Below, 6 sulfur vacancies are listed together with their outward shift of the neighbours and gap between filled and empty levels. All values were obtained from calculations with r2SCAN in the unnamed plane-wave code.

```
crystal    crystal structure                                     defect  mean outward shift of neighbours (Å)  gap between filled and empty levels (eV)
ZrSO                  P4/nmm                S vacancy, cell of 47 atoms                                   0.0                                     0.000
Zn2CdTe2S                 Cm                S vacancy, cell of 35 atoms                                   0.0                                     1.507
BaS2                    C2/c                S vacancy, cell of 23 atoms                                  -0.5                                     1.907
Mg7ZnS8                 Cmmm  S vacancy (site 2 of 3), cell of 31 atoms                                  -0.1                                     2.229
ZnGa2S4                  I-4                S vacancy, cell of 34 atoms                                  -0.1                                     2.627
Al2S3                     Cc  S vacancy (site 1 of 3), cell of 29 atoms                                   0.1                                     3.217
```

The gap between filled and empty levels shows no clear dependence on the outward shift of the neighbours among these crystals. Among the crystals listed, the S vacancy in Al2S3 has the largest gap between filled and empty levels, at 3.217 eV, and the S vacancy in ZrSO the smallest, at 0.000 eV.